Calculated maximum shift of a host atom, outward shift of the neighbours, defect formation energy and gap between filled and empty levels for aluminium vacancies

The values in the following table are the maximum shift of a host atom, outward shift of the neighbours, defect formation energy and gap between filled and empty levels of 8 aluminium vacancies. I obtained them from r2SCAN+rVV10 calculations carried out in the unnamed code.

| crystal | crystal structure | defect | max. shift of a host atom (Å) | mean outward shift of neighbours (Å) | defect formation energy (eV) | gap between filled and empty levels (eV) |
|---|---|---|---|---|---|---|
| Al2In3As5 | R3m | Al vacancy (site 2 of 2), cell of 39 atoms | 2.156 | −0.55 | 3.883 | 0.0 |
| Na7Al3O8 | P-1 | Al vacancy (site 3 of 3), cell of 35 atoms | 0.754 | 0.30 | 12.222 | 0.2 |
| GaAlP2 | R3m | Al vacancy, cell of 27 atoms | 0.516 | 0.00 | 3.438 | 0.0 |
| Sc2AlGaO6 | R3 | Al vacancy, cell of 39 atoms | 0.323 | 0.21 | 12.927 | 0.5 |
| ScAlN2 | P4/mmm | Al vacancy, cell of 63 atoms | 0.270 | 0.24 | 6.020 | 0.0 |
| AlInP2 | Pmc2_1 | Al vacancy, cell of 31 atoms | 0.261 | −0.17 | 5.627 | 0.0 |
| ScAl3O6 | R3 | Al vacancy (site 3 of 3), cell of 39 atoms | 0.249 | 0.16 | 12.777 | 0.1 |
| La2AlFeO6 | R-3 | Al vacancy, cell of 39 atoms | 0.239 | 0.18 | 8.047 | 0.7 |

A larger gap between filled and empty levels mostly goes with a higher defect formation energy in this table. The tendency does not hold for the Al vacancy in La2AlFeO6 and the Al vacancy in ScAl3O6: with 0.7 eV the gap between filled and empty levels of the Al vacancy in La2AlFeO6 is larger than the 0.1 eV of the Al vacancy in ScAl3O6, while the defect formation energy of the Al vacancy in La2AlFeO6, 8.047 eV, is lower than that of the Al vacancy in ScAl3O6, 12.777 eV. Among the crystals that contain oxygen, 4 in all, the gap between filled and empty levels averages 0.4 eV. The remaining crystals average 0.0 eV. The defects are neutral, and their energies are for atoms exchanged with the pure elements.